Crystals of space group Cm that contain antimony, calculated formation energy, mean nearest-neighbour distance and density

This table gives 11 crystals of space group Cm that contain antimony with their formation energy, mean nearest-neighbour distance and density, calculated in SIESTA 5.4.2 with PBE.

| crystal | formation energy (eV/atom) | mean nearest-neighbour distance (Å) | density (g/cm³) |
|---|---|---|---|
| Au4Pb2SbAsP2 | 0.07 | 2.5047 | 9.623 |
| In5Sb2P3 | -0.16 | 2.6542 | 4.947 |
| AlGa5Sb6 | -0.17 | 2.7053 | 5.015 |
| Al4SbP3 | -0.48 | 2.4234 | 2.894 |
| GaInSbAs | -0.19 | 2.6173 | 5.224 |
| Al3GaSb3As | -0.23 | 2.6070 | 4.258 |
| Al6SbAs3P2 | -0.47 | 2.4543 | 3.300 |
| In4SbP3 | -0.17 | 2.6202 | 4.813 |
| Ga4SbP3 | -0.31 | 2.4265 | 4.396 |
| AlIn6Sb2As5 | -0.23 | 2.6708 | 5.131 |
| Al5In3Bi2Sb4P2 | -0.11 | 2.6151 | 4.876 |

On the whole, density follows formation energy: the higher the formation energy, the higher the density, with exceptions. Al5In3Bi2Sb4P2 and GaInSbAs go against this: Al5In3Bi2Sb4P2 has the higher formation energy (-0.11 eV/atom against -0.19 eV/atom) but the lower density (4.876 g/cm³ against 5.224 g/cm³). Down the group, density rises at each step: Al4SbP3 2.894 g/cm³, Ga4SbP3 4.396 g/cm³, In4SbP3 4.813 g/cm³.

Densities from PBE are usually slightly too low, because its volumes are slightly larger than measured.